# Calculated distance to the site's neighbours and change in volume per atom of point defects in crystals that contain platinum

We calculate the distance to the site's neighbours and change in volume per atom of 6 point defects in crystals that contain platinum. We use HSEsol and run the calculations in the unnamed plane-wave code. The table below shows the results.

| crystal | crystal structure | defect | mean distance to neighbours (Å) | change in volume (%) |
|---|---|---|---|---|
| CoPtO2 | R-3m | Li-doped, cell of 28 atoms | 1.92 | -0.997 |
| AlPt3 | P4/mbm | 12.5% Zn | 2.68 | 0.025 |
| ScInPdPt | F-43m | Tl-doped, cell of 32 atoms | 2.85 | 0.316 |
| AlPt | P2_13 | 3.12% Mn | 2.70 | 0.456 |
| Pt2Si | I4/mmm | Ag-doped, cell of 24 atoms | 2.71 | 0.985 |
| PtSi | Pnma | 12.5% Zr | 2.74 | 3.194 |

The change in volume per atom of PtSi with 12.5% Zr is 3.194 %. This is the largest value here. The smallest value belongs to Li-doped CoPtO2, at -0.997 %. The table shows a trend. The change in volume per atom is usually larger in crystals whose distance to the site's neighbours is larger. An exception is Tl-doped ScInPdPt against Ag-doped Pt2Si: Tl-doped ScInPdPt has the larger distance to the site's neighbours of the two (2.85 Å against 2.71 Å), yet its change in volume per atom of 0.316 % is smaller than that of Ag-doped Pt2Si (0.985 %). Ag-doped Pt2Si and PtSi with 12.5% Zr have nearly the same distance to the site's neighbours, 2.71 Å and 2.74 Å. Their change in volume per atom differs clearly: 0.985 % against 3.194 %.